### Computed volume per atom, minimum direct gap and density of crystals that contain aluminium

This record gives calculated volume per atom, minimum direct gap and density for 17 crystals that contain aluminium. The calculations were run in SIESTA with vdW-DF-cx.

\begin{tabular}{lrrrr}
\hline
crystal & structure & volume per atom (Å³) & minimum direct gap (eV) & density (g/cm³) \\
\hline
Al3SbAs2 & P3m1 & 25.57 & 0.728 & 3.816 \\
Al3SbAs2 & I-4m2 & 25.54 & 1.196 & 3.820 \\
AlGa2SbAs2 & Cm & 25.48 & 0.424 & 4.758 \\
AlCl3 & ReO3 type & 25.36 & 1.349 & 2.183 \\
GaAlAs2 & Cm & 23.56 & 0.913 & 4.345 \\
AlCuS2 & I-42d & 18.61 & 1.993 & 3.449 \\
AlIn2N3 & I-4m2 & 13.94 & 0.532 & 5.927 \\
La2AlInO6 & R-3 & 12.54 & 4.084 & 6.829 \\
LiScNbAlO6 & Pm & 12.35 & 3.762 & 3.601 \\
AlGa3B2N6 & Amm2 & 12.06 & 2.184 & 3.922 \\
LiNbAlSbO6 & Pm & 11.88 & 2.900 & 4.818 \\
AlIn2N3 & P-3m1 & 11.44 & 1.024 & 7.227 \\
AlGa2N3 & P3m1 & 11.31 & 2.300 & 5.102 \\
AlGa2N3 & I-4m2 & 11.29 & 2.404 & 5.111 \\
LaAlO3 & I4/mcm & 10.94 & 3.583 & 6.491 \\
AlGaO3 & Cm & 10.15 & 3.135 & 4.736 \\
LuAlO3 & I4/mcm & 9.93 & 3.850 & 8.357 \\
\hline
\end{tabular}

In most cases, the crystals with the larger minimum direct gap showed the smaller volume per atom. La2AlInO6 and AlGa2N3 (I-4m2) went against this trend. La2AlInO6 had the larger minimum direct gap of the two (4.084 eV against 2.404 eV), yet its volume per atom was larger: 12.54 Å³ against 11.29 Å³. A mean volume per atom of 25.04 Å³ was found for the 4 crystals that contain arsenic, compared with 13.22 Å³ for the remainder. Al3SbAs2 (P3m1) came out with the largest volume per atom, 25.57 Å³. At the other end, LuAlO3 gave 9.93 Å³.

The results said nothing about whether all of these crystals could be made. Several were purely hypothetical.